### Computed maximum atomic spin moment and gap between filled and empty levels for point defects in crystals that contain titanium

Table 1 lists the maximum atomic spin moment and gap between filled and empty levels of 8 point defects in crystals that contain titanium. I calculated all values with PBE in GPAW 26.7.0.

| crystal | crystal structure | defect | max. spin moment of an atom (μB) | gap between filled and empty levels (eV) |
|---|---|---|---|---|
| Hf2TiVO8 | Pm | V-on-Hf antisite (site 2 of 2), cell of 24 atoms | 0.928 | 0.31 |
| TiVO3 | R-3 | Mn-doped, cell of 40 atoms | 4.019 | 0.26 |
| BaTiO3 | P4mm | Ti vacancy, −2.4% biaxial strain in the (001) plane, cell of 29 atoms | 0.346 | 0.05 |
| TiCl3 | – | Hg-doped, sheet, cell of 32 atoms | 0.727 | 0.04 |
| MgTiB2O6 | R-3 | In-doped, cell of 40 atoms | 0.246 | 0.00 |
| TiO2 | P2_1/c | 25% Nb | 0.237 | 0.00 |
| TiSiC2 | R3m | Ti vacancy, cell of 27 atoms | 0.225 | 0.00 |
| SrTiO3 | cubic perovskite | Sr-on-Ti antisite, cell of 35 atoms | 0.080 | 0.00 |

Crystals with a larger maximum atomic spin moment tend to have a larger gap between filled and empty levels as well, although the trend is not strict. I find a departure from this tendency in Mn-doped TiVO3 and the V-on-Hf antisite in Hf2TiVO8. The maximum atomic spin moment is 4.019 μB for Mn-doped TiVO3 and 0.928 μB for the V-on-Hf antisite in Hf2TiVO8, so it is larger for Mn-doped TiVO3, yet the gap between filled and empty levels of Mn-doped TiVO3, 0.26 eV, is smaller than the 0.31 eV of the V-on-Hf antisite in Hf2TiVO8.